Calculated band gap, density and mean nearest-neighbour distance for crystals of space group C2/m

Listed here are 8 crystals of space group C2/m together with their band gap, density and mean nearest-neighbour distance. The values come from r2SCAN+D4 calculations run in the unnamed code.

| crystal | band gap (eV) | density (g/cm³) | mean nearest-neighbour distance (Å) |
|---|---|---|---|
| As2Te3 | 0.5 | 6.003 | 2.70 |
| InBiTe3 | 0.0 | 6.999 | 2.99 |
| MgCdI4 | 2.7 | 4.974 | 2.95 |
| As2S3 | 1.0 | 3.710 | 2.31 |
| Ba2Cu2O3 | 2.2 | 5.108 | 1.99 |
| SrCaO4 | 3.6 | 3.949 | 1.80 |
| As2Se3 | 0.8 | 5.279 | 2.48 |
| Bi8TeSe3O8 | 0.6 | 9.544 | 2.51 |

Among these crystals, Bi8TeSe3O8 has the highest density (9.544 g/cm³) and As2S3 the lowest (3.710 g/cm³). On the whole, the density and the band gap move in opposite directions: a higher density mostly goes with a smaller band gap. Compare MgCdI4 with As2S3: the density is 4.974 g/cm³ for MgCdI4 and 3.710 g/cm³ for As2S3, so MgCdI4 has the higher density. Its band gap, however, is larger, 2.7 eV against 1.0 eV. Replacing one element by the next in its group raises the density every time in this series: As2S3 3.710 g/cm³, As2Se3 5.279 g/cm³, As2Te3 6.003 g/cm³.